We calculated the mean nearest-neighbour distance and density of 9 crystals that contain niobium. The method was MS2, and the program was VASP 6.6.1. The results are in the table. The mean atomic mass was not a result of the calculations. It followed from the formula.

```
crystal,mean atomic mass (u),mean nearest-neighbour distance (Å),density (g/cm³)
TaNb3Bi4 (Pmm2),161.95,2.8548,12.00
NbWSiGe (Pmm2),94.37,2.5645,9.95
TiNbSiC (R3m),45.22,2.2794,5.57
ZrNbWC3 (P3m1),67.33,2.2278,9.86
Ta2Nb3N5 (R-3m),71.07,2.1848,11.12
K2TaNbO6 (Fm-3m),44.80,2.1661,5.76
TiNbPb2O6 (Pmm2),65.12,2.0829,8.36
Na2TaNbO6 (R-3),41.58,2.0610,5.78
ScNbPb2O6 (Amm2),64.83,2.0364,7.73
```

A larger mean nearest-neighbour distance generally went with a higher mean atomic mass. This was a tendency, not a strict rule. TiNbSiC went against this. Its mean nearest-neighbour distance was larger than that of Ta2Nb3N5 (2.2794 Å against 2.1848 Å). Yet its mean atomic mass was lower: 45.22 u against 71.07 u. The mean nearest-neighbour distance ranged from 2.0364 Å for ScNbPb2O6 to 2.8548 Å for TaNb3Bi4.

Not all of these crystals are known to be makeable. Some exist only as calculations.